Below are the mean nearest-neighbour distance, surface energy and work function for 12 films that contain platinum. All values come from PBE calculations that I ran in CP2K.

```
crystal	crystal structure	film	mean nearest-neighbour distance (Å)	surface energy (J/m²)	work function (eV)
VPt2(001)	Immm	8.4 Å	2.695	2.3	5.185
PdPtGe2(100)	Pmn2_1	9.1 Å	2.503	1.2	4.736
PtGe(100)	Pnma	11.6 Å	2.516	1.3	4.590
NiPtW(010)	Imm2	3.8 Å	2.557	2.9	5.078
PdPtSi2(010)	Pmn2_1	16.7 Å	2.437	1.6	4.844
PtGe2(100)	Pnnm	11.7 Å	2.493	1.5	4.826
PtSi(001)	Pnma	15.0 Å	2.426	1.5	4.760
CoPtSi2(001)	P2_1	4.7 Å	2.355	0.8	5.042
PtTe2(10-10)	CdI2 type	10.5 Å	2.704	0.6	4.413
PtSn4(001)	Ccce	6.5 Å	2.693	0.6	4.108
AlNiPtAs(100)	Pmn2_1	7.4 Å	2.393	1.2	4.770
NiPtSi2(010)	Pmn2_1	10.7 Å	2.353	1.8	4.845
```

VPt2(001) has the largest work function in the table, at 5.185 eV, and PtSn4(001) the smallest work function, at 4.108 eV. The data show a positive link between work function and surface energy, although some crystals may not follow it. I find that CoPtSi2(001) and PtSi(001) break the tendency. CoPtSi2(001) has the larger work function (5.042 eV to 4.760 eV), while its surface energy, 0.8 J/m², is lower than that of PtSi(001), 1.5 J/m². I compared NiPtW(010) and CoPtSi2(001): the work function is 5.078 eV for NiPtW(010) and 5.042 eV for CoPtSi2(001), nearly equal, while the surface energy is 2.9 J/m² for NiPtW(010) and 0.8 J/m² for CoPtSi2(001).